# Calculated density, mean nearest-neighbour distance and density of states near the Fermi level of crystals that contain selenium

The table below lists the density, mean nearest-neighbour distance and density of states near the Fermi level of 7 crystals that contain selenium, calculated with PBE in VASP.

| crystal | structure | density (g/cm³) | mean nearest-neighbour distance (Å) | DOS within 0.2 eV of the Fermi level (states/eV per atom) |
|---|---|---|---|---|
| RbSe4I | F-43m | 3.0 | 3.0572 | 1.68 |
| CsGaTeSe | Pmm2 | 4.3 | 2.7938 | 0.13 |
| ZrSnSe4 | P-4m2 | 5.6 | 2.6867 | 0.21 |
| VWSe4 | Cmmm | 7.1 | 2.4830 | 0.86 |
| HgSn2Te2Se | P-3m1 | 7.2 | 3.0787 | 0.37 |
| ZnPbSe2 | R-3m | 7.4 | 2.8221 | 0.04 |
| Co2Pd2Te2SeS | P3m1 | 8.1 | 2.5434 | 0.79 |

Among these crystals, the mean nearest-neighbour distance is largest for HgSn2Te2Se (3.0787 Å) and smallest for VWSe4 (2.4830 Å). There is no evident relation in this table between the density of a crystal and its mean nearest-neighbour distance. VWSe4 and HgSn2Te2Se have nearly the same density (7.1 g/cm³ and 7.2 g/cm³), yet their mean nearest-neighbour distance differs clearly (2.4830 Å against 3.0787 Å).

It is generally observed that PBE slightly overestimates volumes relative to measurement, which leads to densities that are slightly too low.